Calculated band gap and mean nearest-neighbour distance across crystals that contain bismuth

Calculations with optB88-vdW in SIESTA 5.4.2 supply the band gap and mean nearest-neighbour distance of the 10 crystals that contain bismuth gathered in the following table. As for the mean atomic mass, it follows from the formula and involves no calculation.

| crystal | band gap (eV) | mean nearest-neighbour distance (Å) | mean atomic mass (u) |
|---|---|---|---|
| RbK2BiCl6 (Fm-3m) | 3.902 | 3.014 | 59 |
| AlBiS3 (R3c) | 1.342 | 2.499 | 66 |
| CuBiCl4 (C2/m) | 0.392 | 2.625 | 69 |
| Ba2TaBiO6 (R-3) | 2.628 | 2.190 | 76 |
| CaCdBiF (P4/nmm) | 0.287 | 2.726 | 95 |
| Bi2SeS2 (P2/m) | 0.320 | 2.853 | 112 |
| Ga2BiI (P-6m2) | 0.000 | 2.841 | 119 |
| GeBiSbTe4 (Cm) | 0.296 | 3.023 | 131 |
| KBi2 (cubic Laves) | 0.000 | 3.605 | 152 |
| CaBi2 (Cmcm) | 0.000 | 3.312 | 153 |

As a rule, the mean nearest-neighbour distance tends to be larger where the mean atomic mass is higher. One exception is Ba2TaBiO6: its mean atomic mass is higher than that of RbK2BiCl6 (76 u against 59 u), yet its mean nearest-neighbour distance, 2.190 Å, is smaller than that of RbK2BiCl6, 3.014 Å.